For 9 crystals of space group C222 that contain oxygen, the table gives the band gaps. These are calculated values, obtained with PBE in Quantum ESPRESSO 7.5. The crystal structures were relaxed beforehand with PBEsol. The column with the mean atomic mass needs no calculation, since it follows from the formula.

\begin{tabular}{lrr}
\hline
crystal & mean atomic mass (u) & band gap (eV) \\
\hline
Ti2NbVO8 & 31 & 0.0 \\
Ti2NbO6 & 32 & 0.0 \\
HfTi3O8 & 38 & 2.3 \\
Si2SnO6 & 30 & 3.4 \\
Hf2SnO6 & 64 & 3.7 \\
Si2GeO6 & 25 & 4.7 \\
ZrSi2O6 & 27 & 5.1 \\
Si2CO6 & 18 & 6.0 \\
SiC2O6 & 16 & 6.6 \\
\hline
\end{tabular}

The band gap and the mean atomic mass tend to move in opposite directions, so a larger band gap usually comes with a lower mean atomic mass. Compare Hf2SnO6 and Ti2NbVO8. The band gap is larger for Hf2SnO6 (3.7 eV against 0.0 eV), but the mean atomic mass of Hf2SnO6 is higher (64 u against 31 u), contrary to the trend. The 3 crystals that contain titanium have a mean band gap of 0.8 eV, and the others one of 4.9 eV.

With PBE, calculated band gaps tend to come out smaller than measured values.